## Elastic constant C11 and elastic constant C13 for a set of crystals that contain palladium

Calculated elastic constant C11 and elastic constant C13 are tabulated for 9 crystals that contain palladium. Calculations were done with PET-OMAD-S in UPET. The mean atomic mass is given by the chemical formula alone and was not calculated.

<table>
<tr><th>crystal</th><th>structure</th><th>C11 (GPa)</th><th>mean atomic mass (u)</th><th>C13 (GPa)</th></tr>
<tr><td>Al2CuPd</td><td>P-3m1</td><td>83</td><td>55.98</td><td>94</td></tr>
<tr><td>PdPtPbSb</td><td>P3m1</td><td>136</td><td>157.62</td><td>89</td></tr>
<tr><td>BaPd2P2</td><td>I4/mmm</td><td>148</td><td>82.42</td><td>85</td></tr>
<tr><td>CaPd5</td><td>P6/mmm</td><td>201</td><td>95.36</td><td>96</td></tr>
<tr><td>ZrPd12Si3Ge2</td><td>P-6</td><td>234</td><td>88.77</td><td>169</td></tr>
<tr><td>Pd6SiGe2</td><td>P-6</td><td>242</td><td>90.21</td><td>151</td></tr>
<tr><td>Zr2Pd12Si3Ge</td><td>P-6</td><td>244</td><td>89.80</td><td>154</td></tr>
<tr><td>Co3PdSi4</td><td>R3</td><td>336</td><td>49.44</td><td>151</td></tr>
<tr><td>PdPt</td><td>P4/mmm</td><td>354</td><td>150.75</td><td>209</td></tr>
</table>

PdPt has the highest elastic constant C11 in the table, at 354 GPa. Al2CuPd has the lowest, at 83 GPa. A higher elastic constant C13 mostly goes with a higher elastic constant C11 here.

Against this trend, the elastic constant C11 of ZrPd12Si3Ge2 (234 GPa) is lower than that of Co3PdSi4 (336 GPa), even though the elastic constant C13 of ZrPd12Si3Ge2 (169 GPa) is higher than that of Co3PdSi4 (151 GPa). Another exception is given by Al2CuPd and BaPd2P2. The elastic constant C13 of Al2CuPd is higher, at 94 GPa against 85 GPa, but its elastic constant C11 of 83 GPa is lower than that of BaPd2P2, which is 148 GPa. The mean elastic constant C11 is 264 GPa for the 4 crystals that contain silicon and 184 GPa for all others.